Crystals with the cubic perovskite structure: minimum direct gaps

Below are the minimum direct gaps of 12 crystals with the cubic perovskite structure. The calculations used WC as implemented in Elk. All structures had been relaxed beforehand with PBE. No calculation is needed for the mean atomic mass, since the formula determines it.

<table>
<tr><th>crystal</th><th>minimum direct gap (eV)</th><th>mean atomic mass (u)</th></tr>
<tr><td>KZnF3</td><td>5.04</td><td>32.3</td></tr>
<tr><td>KMgF3</td><td>7.20</td><td>24.1</td></tr>
<tr><td>YAlO3</td><td>3.40</td><td>32.8</td></tr>
<tr><td>SrTiO3</td><td>2.14</td><td>36.7</td></tr>
<tr><td>CsPbBr3</td><td>1.68</td><td>116.0</td></tr>
<tr><td>SnPbO3</td><td>1.91</td><td>74.8</td></tr>
<tr><td>KCaF3</td><td>6.36</td><td>27.2</td></tr>
<tr><td>CsPbF3</td><td>2.88</td><td>79.4</td></tr>
<tr><td>PbTiO3</td><td>1.62</td><td>60.6</td></tr>
<tr><td>HfPbO3</td><td>2.37</td><td>86.7</td></tr>
<tr><td>BaZrO3</td><td>3.33</td><td>55.3</td></tr>
<tr><td>KCdF3</td><td>4.40</td><td>41.7</td></tr>
</table>

The minimum direct gap is largest for KMgF3, at 7.20 eV, and smallest for PbTiO3, at 1.62 eV. The minimum direct gap and the mean atomic mass tend to move in opposite directions: a larger minimum direct gap usually comes with a lower mean atomic mass. HfPbO3 and PbTiO3 go against this tendency. HfPbO3 has the larger minimum direct gap (2.37 eV against 1.62 eV), yet its mean atomic mass is higher: 86.7 u against 60.6 u. CsPbF3 is another exception: it has the larger minimum direct gap (2.88 eV against 2.14 eV for SrTiO3), yet its mean atomic mass is higher (79.4 u against 36.7 u). The mean minimum direct gap is 5.75 eV among the 4 crystals that contain potassium and 2.42 eV among the rest.